This table covers 7 crystals that contain gallium. Its columns give the mean nearest-neighbour distance and formation energy, computed with PBEsol using VASP. The mean atomic mass needs no calculation of this kind. You can read it off the formula.

| crystal | structure | mean atomic mass (u) | mean nearest-neighbour distance (Å) | formation energy (eV/atom) |
|---|---|---|---|---|
| Ga2BiAs | R3m | 105.8 | 2.5289 | -0.0643 |
| Sc2GaN3 | Cm | 33.6 | 2.0195 | -1.3808 |
| AlGaIn2Sb4 | P3m1 | 101.7 | 2.7055 | -0.0643 |
| GaIn3Bi4 | I-42m | 156.3 | 3.0213 | 0.0076 |
| AlGaIn2Sb4 | I-42m | 101.7 | 2.7057 | -0.0817 |
| AlGa2SbN4 | Pm | 43.0 | 1.9451 | -0.3664 |
| AlGa4AsP4 | Imm2 | 50.5 | 2.3692 | -0.4073 |

In the table, GaIn3Bi4 has the highest formation energy. That value is 0.0076 eV/atom. At the other end sits Sc2GaN3, with -1.3808 eV/atom. Now compare the formation energy with the mean atomic mass. Crystals whose formation energy is higher mostly have a higher mean atomic mass too. This is a tendency, not a strict rule. AlGa2SbN4 and AlGa4AsP4 break the pattern. The formation energy of AlGa2SbN4 is higher: -0.3664 eV/atom against -0.4073 eV/atom. But its mean atomic mass is lower: 43.0 u against 50.5 u. Group the crystals. The 3 that contain indium have a mean formation energy of -0.0461 eV/atom. The remaining ones have a mean of -0.5547 eV/atom.